### Numerical experiment: electron affinity and band gap of sheets that contain chlorine

Recorded below are the electron affinity and band gap of 7 sheets that contain chlorine. Every value was calculated with LDA using PySCF 2.15.1. Geometries were taken from a prior relaxation with PBE+D3(BJ).

| crystal | form | electron affinity (eV) | band gap (eV) |
|---|---|---|---|
| ZrNCl | 2 layers | 5.2 | 1.740 |
| Cd3HgBr3Cl5 | single layer | 5.0 | 2.638 |
| LiGaCl4 | 2 layers | 5.0 | 3.053 |
| CdCl2 | 5 layers | 5.0 | 3.178 |
| Bi4AsTe4Cl | single layer | 4.8 | 0.214 |
| ZnCdCl4 | 2 layers | 4.5 | 3.615 |
| CuCl | 2 layers | 3.8 | 2.256 |

Of the crystals in the table, ZrNCl has the largest electron affinity, at 5.2 eV, and CuCl the smallest, at 3.8 eV. As far as this table goes, the band gap does not follow the electron affinity in any clear way.